# Crystals of space group C2 that contain silver with their computed lattice parameter c, mean nearest-neighbour distance and density of states near the Fermi level

This entry collects 9 crystals of space group C2 that contain silver. For each one, the lattice parameter c, mean nearest-neighbour distance and density of states near the Fermi level were calculated with PBEsol, and the runs were done in VASP 6.6.1.

```json
[
  {"crystal": "Al3Cu2Ag", "c (Å)": 4.674, "mean nearest-neighbour distance (Å)": 2.634, "DOS within 0.2 eV of the Fermi level (states/eV per atom)": 0.31},
  {"crystal": "LiAg3Pt2H4", "c (Å)": 4.680, "mean nearest-neighbour distance (Å)": 1.792, "DOS within 0.2 eV of the Fermi level (states/eV per atom)": 0.13},
  {"crystal": "LiAg3Sn2H4", "c (Å)": 5.604, "mean nearest-neighbour distance (Å)": 1.806, "DOS within 0.2 eV of the Fermi level (states/eV per atom)": 0.21},
  {"crystal": "Ag5Sn", "c (Å)": 5.610, "mean nearest-neighbour distance (Å)": 2.895, "DOS within 0.2 eV of the Fermi level (states/eV per atom)": 0.27},
  {"crystal": "AgAuSn3", "c (Å)": 6.309, "mean nearest-neighbour distance (Å)": 2.764, "DOS within 0.2 eV of the Fermi level (states/eV per atom)": 0.37},
  {"crystal": "In2AgAuSn6", "c (Å)": 6.320, "mean nearest-neighbour distance (Å)": 2.847, "DOS within 0.2 eV of the Fermi level (states/eV per atom)": 0.40},
  {"crystal": "In4AgAuSn4", "c (Å)": 6.363, "mean nearest-neighbour distance (Å)": 2.841, "DOS within 0.2 eV of the Fermi level (states/eV per atom)": 0.43},
  {"crystal": "AgAuSb3", "c (Å)": 6.455, "mean nearest-neighbour distance (Å)": 2.772, "DOS within 0.2 eV of the Fermi level (states/eV per atom)": 0.43},
  {"crystal": "Co4Ag", "c (Å)": 6.671, "mean nearest-neighbour distance (Å)": 2.394, "DOS within 0.2 eV of the Fermi level (states/eV per atom)": 1.02}
]
```

There is a general tendency for a higher density of states near the Fermi level to go with a larger lattice parameter c. Do not expect it to hold for every pair. Al3Cu2Ag runs against this trend. Its density of states near the Fermi level is higher than that of LiAg3Sn2H4 (0.31 states/eV per atom against 0.21 states/eV per atom), yet its lattice parameter c is smaller (4.674 Å against 5.604 Å).